Table of entropy at 298 K, Debye temperature and mean nearest-neighbour distance for crystals of three elements

The table lists the entropy at 298 K, Debye temperature and mean nearest-neighbour distance of 13 crystals of three elements, calculated with PET-OMAD-S in UPET 0.3.1.

```json
[
  {"crystal": "ZrHfN2 (R-3m)", "entropy at 298 K (J/(K·mol of atoms))": 20.91, "elastic Debye temperature (K)": 535, "mean nearest-neighbour distance (Å)": 2.25},
  {"crystal": "ZrTa3C4 (Pm-3m)", "entropy at 298 K (J/(K·mol of atoms))": 20.47, "elastic Debye temperature (K)": 523, "mean nearest-neighbour distance (Å)": 2.24},
  {"crystal": "SrCa3F8 (Pm-3m)", "entropy at 298 K (J/(K·mol of atoms))": 24.35, "elastic Debye temperature (K)": 468, "mean nearest-neighbour distance (Å)": 2.37},
  {"crystal": "Al4RhIr3 (Im-3m)", "entropy at 298 K (J/(K·mol of atoms))": 26.73, "elastic Debye temperature (K)": 420, "mean nearest-neighbour distance (Å)": 2.58},
  {"crystal": "Al2AsP (P3m1)", "entropy at 298 K (J/(K·mol of atoms))": 25.17, "elastic Debye temperature (K)": 418, "mean nearest-neighbour distance (Å)": 2.40},
  {"crystal": "Ga2AsP (P-4m2)", "entropy at 298 K (J/(K·mol of atoms))": 30.40, "elastic Debye temperature (K)": 349, "mean nearest-neighbour distance (Å)": 2.39},
  {"crystal": "BiPO4 (I4_1/a)", "entropy at 298 K (J/(K·mol of atoms))": 19.60, "elastic Debye temperature (K)": 336, "mean nearest-neighbour distance (Å)": 1.70},
  {"crystal": "In4AsP3 (R3m)", "entropy at 298 K (J/(K·mol of atoms))": 33.64, "elastic Debye temperature (K)": 274, "mean nearest-neighbour distance (Å)": 2.55},
  {"crystal": "InPt5P (P4/mmm)", "entropy at 298 K (J/(K·mol of atoms))": 38.44, "elastic Debye temperature (K)": 255, "mean nearest-neighbour distance (Å)": 2.53},
  {"crystal": "Sc4Bi3Sb (Pm-3m)", "entropy at 298 K (J/(K·mol of atoms))": 39.02, "elastic Debye temperature (K)": 245, "mean nearest-neighbour distance (Å)": 2.95},
  {"crystal": "NaInSe2 (R-3m)", "entropy at 298 K (J/(K·mol of atoms))": 40.26, "elastic Debye temperature (K)": 243, "mean nearest-neighbour distance (Å)": 2.82},
  {"crystal": "K4CdP2 (R-3m)", "entropy at 298 K (J/(K·mol of atoms))": 43.24, "elastic Debye temperature (K)": 190, "mean nearest-neighbour distance (Å)": 2.89},
  {"crystal": "LiTlSe2 (I-42d)", "entropy at 298 K (J/(K·mol of atoms))": 39.30, "elastic Debye temperature (K)": 161, "mean nearest-neighbour distance (Å)": 2.56}
]
```

- The Debye temperature generally runs against the entropy at 298 K: a higher entropy at 298 K mostly comes with a lower Debye temperature.
- Against this tendency, SrCa3F8 combines a higher entropy at 298 K than BiPO4 (24.35 J/(K·mol of atoms) against 19.60 J/(K·mol of atoms)) with a Debye temperature that is higher (468 K against 336 K).
- The Debye temperature ranges from 161 K for LiTlSe2 to 535 K for ZrHfN2.